### Minimum direct gaps across crystals of space group Cm that contain sulfur

Calculations with HSE06, run in VASP, supply the minimum direct gaps of the 6 crystals of space group Cm that contain sulfur in the table. The structures we use had previously been relaxed with a different method, PBE+D3(BJ). The mean atomic mass in the table follows from the formula and not from the calculations.

| crystal | mean atomic mass (u) | minimum direct gap (eV) |
|---|---|---|
| In6Te3Se2S | 105 | 0.701 |
| SnSeS | 77 | 1.531 |
| WMoSeS3 | 76 | 2.114 |
| Hf2SeS3 | 89 | 1.452 |
| Sb4Te3S3 | 97 | 0.723 |
| Sn4Se3S5 | 73 | 1.791 |

On the whole, the mean atomic mass falls as the minimum direct gap rises: where the minimum direct gap is larger, the mean atomic mass is mostly lower. WMoSeS3 and Sn4Se3S5 run against this trend: WMoSeS3 has the larger minimum direct gap (2.114 eV against 1.791 eV), yet its mean atomic mass is higher, 76 u against 73 u.